# Computed lattice parameter c and lattice parameter b for crystals of space group Pmmm that contain oxygen

Calculation setup: PBE+D3, code CP2K. The table gives lattice parameter c and lattice parameter b for 6 crystals of space group Pmmm that contain oxygen.

| crystal | c (Å) | b (Å) |
|---|---|---|
| Si2GeSnO8 | 6.347 | 6.22 |
| Te3O4 | 8.783 | 6.50 |
| SiGe2SnO8 | 6.445 | 6.32 |
| Li2SiPbO4 | 7.224 | 4.25 |
| SiGeO4 | 6.171 | 6.15 |
| Ag2SiPbO4 | 7.994 | 4.60 |

Of all entries, Te3O4 has the largest lattice parameter b, at 6.50 Å. Li2SiPbO4 has the smallest, at 4.25 Å. Knowing the lattice parameter b of a crystal here tells you little about its lattice parameter c. Mean lattice parameter b: 6.23 Å for the 3 crystals that contain germanium, 5.12 Å for the remaining ones.